### Density and lattice parameter a of crystals with the zinc-blende structure

This table contains calculated values of the density and lattice parameter a for 9 crystals with the zinc-blende structure. The calculations were made with RPBE in the unnamed plane-wave code. Mean atomic masses are taken from the chemical formula and are not results of the calculations.

| crystal | density (g/cm³) | mean atomic mass (u) | a (Å) |
|---|---|---|---|
| MgS | 1.97 | 28 | 5.755 |
| AlP | 2.26 | 29 | 5.543 |
| GaP | 3.90 | 50 | 5.554 |
| BeTe | 4.86 | 68 | 5.716 |
| InP | 4.44 | 73 | 6.019 |
| SnS | 3.47 | 75 | 6.610 |
| CuI | 5.33 | 95 | 6.193 |
| GaSb | 5.12 | 96 | 6.285 |
| HgSe | 7.24 | 140 | 6.354 |

- Among the crystals listed, the density is highest for HgSe at 7.24 g/cm³ and lowest for MgS at 1.97 g/cm³.
- The mean atomic mass mostly increases along with the density.
- This does not hold for BeTe and SnS. The density of BeTe is higher, 4.86 g/cm³ against 3.47 g/cm³, while its mean atomic mass is lower, 68 u against 75 u.
- The lower density of SnS despite its heavier atoms follows from the volume per atom, which is 36.10 Å³ for SnS compared with 23.35 Å³ for BeTe. The extra volume more than offsets the extra mass.
- Replacing one element by the next in its group gives the series AlP 2.26 g/cm³, GaP 3.90 g/cm³, InP 4.44 g/cm³. The density increases throughout.